## Point defects in crystals that contain lithium: maximum gap near the Fermi level and maximum shift of a host atom

The table below lists the maximum gap near the Fermi level and maximum shift of a host atom of 15 point defects in crystals that contain lithium. I calculated all values with PBE in the unnamed plane-wave code.

```
crystal,crystal structure,defect,max. gap near the Fermi level (eV),max. shift of a host atom (Å)
LiF,rock salt,"Li vacancy, cell of 31 atoms",8.87,0.10
BaLiF3,cubic perovskite,"F interstitial, cell of 41 atoms",5.31,0.61
Li4SiO4,P-1,"Li vacancy (site 1 of 4), cell of 53 atoms",4.82,0.26
Li2TaNbO6,R3,"Li vacancy (site 1 of 2), cell of 39 atoms",4.11,0.21
LiTaO3,R3c,"Li interstitial, cell of 41 atoms",3.48,0.49
LiBr,rock salt,"Br vacancy, cell of 53 atoms",3.32,0.04
LiC,Immm,"Li interstitial, −1% biaxial strain in the (001) plane, cell of 65 atoms",3.14,0.20
LiHO,–,"H vacancy, sheet, cell of 23 atoms",2.88,0.16
Li2Se,antifluorite,"Se interstitial, cell of 49 atoms",2.15,1.15
Na2LiRh3O6,C2/m,"Li interstitial, cell of 37 atoms",1.18,1.06
LiAgO,P-42m,"Li-on-Ag antisite, cell of 24 atoms",1.00,0.30
Li3PSe2S2,P-42_1m,"Li-on-Se antisite, cell of 32 atoms",0.98,0.59
Li2MgMn3O8,R-3m,"F interstitial, cell of 29 atoms",0.82,0.19
Li4Nb3Mn3Te2O16,Cm,"Mn-on-Li antisite (site 4 of 4), cell of 28 atoms",0.49,0.17
Li2ZnSeO,P4/mmm,"Zn-on-Li antisite, cell of 40 atoms",0.27,0.12
```

The maximum shifts of a host atom range from 0.04 Å for the Br vacancy in LiBr up to 1.15 Å for the Se interstitial in Li2Se. I looked for a link between the maximum shift of a host atom and the maximum gap near the Fermi level in these crystals and did not find a clear one. Splitting the table in two, I get a mean maximum shift of a host atom of 0.62 Å for the 3 crystals that contain selenium and of 0.32 Å for the rest.